# Numerical results for films with (11-20) faces: surface energy and mean nearest-neighbour distance

Calculations with PET-OMat-S in UPET 0.3.1 gave the surface energy and mean nearest-neighbour distance of 15 films with (11-20) faces, which the table reports.

```
crystal            crystal structure   film  surface energy (J/m²)  mean nearest-neighbour distance (Å)
BN(11-20)                   wurtzite  3.8 Å                    2.5                                1.462
AlGaO3(11-20)                    R3c  7.3 Å                    1.5                                1.858
TaNbC2(11-20)                   R-3m  6.3 Å                    2.8                                2.144
NbN(11-20)                   WC type  7.3 Å                    2.7                                2.151
Si7C(11-20)                      R3m  5.5 Å                    1.0                                2.175
FeCo2(11-20)                   P-6m2  4.9 Å                    2.4                                2.333
NiPd2IrSi2(11-20)               P3m1  5.9 Å                    1.6                                2.350
AlGa2SbP2(11-20)                P3m1  8.0 Å                    0.5                                2.412
Ga3SbAsP(11-20)                 P3m1  4.1 Å                    0.4                                2.421
Al2In3P5(11-20)                  R3m  6.1 Å                    0.7                                2.453
InNiCu(11-20)                   P3m1  4.3 Å                    1.0                                2.562
ZrS(11-20)                   WC type  5.2 Å                    1.3                                2.575
GaAlSb2(11-20)                   R3m  4.3 Å                    0.4                                2.641
Al2InSb3(11-20)                 P3m1  9.0 Å                    0.4                                2.714
ScGaAu(11-20)                 P6_3mc  4.4 Å                    1.2                                2.798
```

The 4 crystals that contain antimony have a mean surface energy of 0.4 J/m², the others a mean of 1.7 J/m². In most cases, a higher surface energy goes with a smaller mean nearest-neighbour distance.

ScGaAu(11-20) and Ga3SbAsP(11-20) depart from this tendency. The surface energy of ScGaAu(11-20) is higher (1.2 J/m² against 0.4 J/m²), but its mean nearest-neighbour distance is larger (2.798 Å against 2.421 Å). The comparison of ZrS(11-20) with AlGa2SbP2(11-20) gives a further exception. Although the surface energy of ZrS(11-20) is higher (1.3 J/m² against 0.5 J/m²), its mean nearest-neighbour distance is larger than that of AlGa2SbP2(11-20) (2.575 Å against 2.412 Å).